## Crystals that contain tantalum: volume per atom and density of states near the Fermi level

For each of 8 crystals that contain tantalum, the volume per atom and density of states near the Fermi level were calculated with r2SCAN in VASP 6.6.1 and entered in the table below.

| crystal | volume per atom (Å³) | DOS within 0.2 eV of the Fermi level (states/eV per atom) |
|---|---|---|
| Ta5VN3 (Cm) | 12.893 | 0.38 |
| TaO (Pm-3m) | 12.473 | 0.26 |
| TaWSi4 (Cmmm) | 13.949 | 0.22 |
| TaNb4Ru5 (P2/m) | 15.803 | 0.62 |
| Ti3TaAl2C2 (P3m1) | 13.947 | 0.34 |
| TaVSi2 (R-3m) | 15.636 | 0.69 |
| TiTaMo4 (P2/m) | 16.063 | 0.78 |
| TaSi4C5 (Imm2) | 11.045 | 0.18 |

The volume per atom and the density of states near the Fermi level broadly go together: crystals whose volume per atom is larger mostly have a higher density of states near the Fermi level. An exception is TaWSi4: its volume per atom is larger than that of Ta5VN3 (13.949 Å³ against 12.893 Å³), yet its density of states near the Fermi level is lower (0.22 states/eV per atom against 0.38 states/eV per atom). The highest density of states near the Fermi level belongs to TiTaMo4 (0.78 states/eV per atom) and the lowest to TaSi4C5 (0.18 states/eV per atom).